Here are 12 crystals of three elements with their mean nearest-neighbour distance and minimum direct gap. These values come from LDA calculations run in VASP.

```
crystal   structure  mean nearest-neighbour distance (Å)  minimum direct gap (eV)
ZnCd6S7       I-4m2                                 2.46                      1.0
Ga2TeSe        P3m1                                 2.48                      0.3
AlInO3     P6_3/mmc                                 1.93                      2.8
Zn3Se2S        P3m1                                 2.36                      1.4
B3SbP2         Imm2                                 1.98                      0.8
ZrHfS4        P-3m1                                 2.52                      1.3
ZnIn2Te4        I-4                                 2.67                      0.8
TiBr2O       P4/mmm                                 2.17                      0.6
AlB3N4        P-4m2                                 1.61                      3.4
Ba2TiO4      I4/mmm                                 2.17                      1.9
LaAlO3        P-6m2                                 2.07                      2.2
Al3BSb4       P-4m2                                 2.53                      0.2
```

There is a general tendency for the minimum direct gap to be smaller when the mean nearest-neighbour distance is larger, but it is a tendency, not a strict rule. For ZrHfS4 and TiBr2O, the mean nearest-neighbour distance is 2.52 Å and 2.17 Å, and the minimum direct gap is 1.3 eV and 0.6 eV. Here the crystal with the larger mean nearest-neighbour distance has the larger minimum direct gap, against the tendency.

Another exception: Zn3Se2S has a larger mean nearest-neighbour distance than B3SbP2 (2.36 Å against 1.98 Å), but its minimum direct gap is larger, 1.4 eV compared with 0.8 eV. Splitting the table helps here: 4 crystals contain aluminium, with a mean minimum direct gap of 2.1 eV, while the others average 1.0 eV.